Change in volume per atom and density of states near the Fermi level of point defects in crystals that contain yttrium

Below are the change in volume per atom and density of states near the Fermi level of 10 point defects in crystals that contain yttrium. The calculations used PBEsol as implemented in VASP 6.6.1.

| crystal | crystal structure | defect | change in volume (%) | DOS within 0.4 eV of the Fermi level (states/eV per atom) |
|---|---|---|---|---|
| YCo5 | P6/mmm | 10% Zn | 1.6 | 1.3 |
| YNi5 | P6/mmm | 6.67% Fe | 0.8 | 1.1 |
| YOs2 | P6_3/mmc | 8.33% Hf | -0.6 | 0.9 |
| YFe2Si2 | I4/mmm | Cu-doped, cell of 25 atoms | 0.3 | 0.8 |
| YRh2 | cubic Laves | 25% La | 1.6 | 0.7 |
| YTaW4 | F-43m | Nb-doped, cell of 24 atoms | 0.1 | 0.5 |
| YIr2Si2 | P4/nmm | 12.5% Zn | 1.0 | 0.5 |
| YAuSn | P6_3mc | 16.7% Cd | 0.8 | 0.3 |
| YB2C2 | P4/mbm | La-doped, cell of 40 atoms | 1.9 | 0.2 |
| YSc5N6 | P-3m1 | Zr-doped, cell of 36 atoms | 0.2 | 0.1 |

The change in volume per atom does not follow the density of states near the Fermi level in any clear way here. La-doped YB2C2 has the largest change in volume per atom in the table, 1.9 %, and YOs2 with 8.33% Hf has the smallest change in volume per atom, -0.6 %.